Listed here are the formation energy, band gap and mean nearest-neighbour distance of 11 crystals that contain aluminium. Each value was computed with r2SCAN in VASP.

```
crystal,structure,formation energy (eV/atom),band gap (eV),mean nearest-neighbour distance (Å)
AlIn5Sb4N2,Pm,-0.0026,0.00,2.392
Ta2AlW,P4_2/mmc,-0.1301,0.00,2.619
AlGa3Sb3As,Amm2,-0.2581,0.00,2.573
TiAlNi4,F-43m,-0.4066,0.00,2.463
Zr10AlIn6Sn,P-31m,-0.4223,0.00,2.907
SrAl2GaAs,P3m1,-0.5089,0.00,2.649
Al2InP2N,Pm,-0.5902,0.51,2.153
LaAl2As2,P-3m1,-0.6546,0.00,2.629
Ta3AlC2,P6_3/mmc,-0.6750,0.00,2.303
Sc3AlIn3N7,Cm,-1.0556,1.73,2.202
ScTa2AlO8,P2,-3.3524,4.05,1.928
```

In general, the larger the band gap, the lower the formation energy. Al2InP2N and Ta3AlC2 go against this. The band gap of Al2InP2N is larger, 0.51 eV against 0.00 eV. Yet its formation energy is higher, -0.5902 eV/atom against -0.6750 eV/atom.

Not all of these crystals may be possible to make. The calculations do not show this. Some are known only on paper.